Below are 6 carbon-doped crystals. For each, the maximum atomic spin moment and gap between filled and empty levels were calculated with LDA, using CP2K. Each structure had first been relaxed with a different method, PBE.

| crystal | crystal structure | defect | max. spin moment of an atom (μB) | gap between filled and empty levels (eV) |
|---|---|---|---|---|
| Si5GeN8 | Pm | C-doped, cell of 28 atoms | 0.73 | 0.419 |
| Ge3N4 | P6_3/m | C-doped, cell of 28 atoms | 0.77 | 0.263 |
| ScInN2 | P3m1 | C-doped, +3.6% biaxial strain in the (0001) plane, cell of 36 atoms | 0.58 | 0.165 |
| Si3N4 | P6_3/m | C-doped, cell of 28 atoms | 0.70 | 0.091 |
| Al5GaN6 | Cm | C-doped, cell of 36 atoms | 0.54 | 0.067 |
| MgSiN2 | P3m1 | C-doped, cell of 36 atoms | 0.66 | 0.000 |

The maximum atomic spin moment and the gap between filled and empty levels tend to rise together. Where the maximum atomic spin moment is larger, the gap between filled and empty levels is mostly larger too. C-doped Ge3N4 is an exception. Its maximum atomic spin moment is larger than that of C-doped Si5GeN8 (0.77 μB against 0.73 μB). Yet its gap between filled and empty levels, 0.263 eV, is smaller than that of C-doped Si5GeN8, 0.419 eV.